I calculated the effective electron mass, formation energy and volume per atom of 7 crystals that contain selenium with RPBE+D3 in VASP and list the results in the table below. The mean atomic mass in the table is not a result of the calculations but follows directly from each formula.

```
crystal,mean atomic mass (u),electron mass (mₑ),formation energy (eV/atom),volume per atom (Å³)
BiSbTe2Se (R3m),133.0,0.16,-0.222,32.255
Bi2TeSeS (Pm),131.3,0.17,-0.330,30.500
Bi2SeS2 (P2/m),112.2,0.18,-0.414,27.731
KLiH2Se2 (P-4m2),34.3,0.39,-0.559,22.814
Mg2Zn4Te3Se3 (P3m1),77.5,0.15,-0.672,27.146
Al4SeS3 (P-3m1),35.4,0.56,-0.871,22.805
Al4SeS3 (P-6m2),35.4,0.55,-0.871,22.806
```

Of all entries, Al4SeS3 (P-3m1) has the largest effective electron mass (0.56 mₑ) and Mg2Zn4Te3Se3 the smallest (0.15 mₑ). As a rule, though not without exceptions, the crystals with a larger volume per atom are those whose effective electron mass is smaller. An exception: Bi2TeSeS has a larger volume per atom than Mg2Zn4Te3Se3 (30.500 Å³ against 27.146 Å³), yet its effective electron mass of 0.17 mₑ is larger than the 0.15 mₑ of Mg2Zn4Te3Se3. A nearly identical volume per atom (22.814 Å³ for KLiH2Se2, 22.805 Å³ for Al4SeS3 (P-3m1)) does not imply a similar effective electron mass: the values are 0.39 mₑ and 0.56 mₑ. The mean effective electron mass is 0.16 mₑ for the 3 crystals that contain tellurium and 0.42 mₑ for those that do not.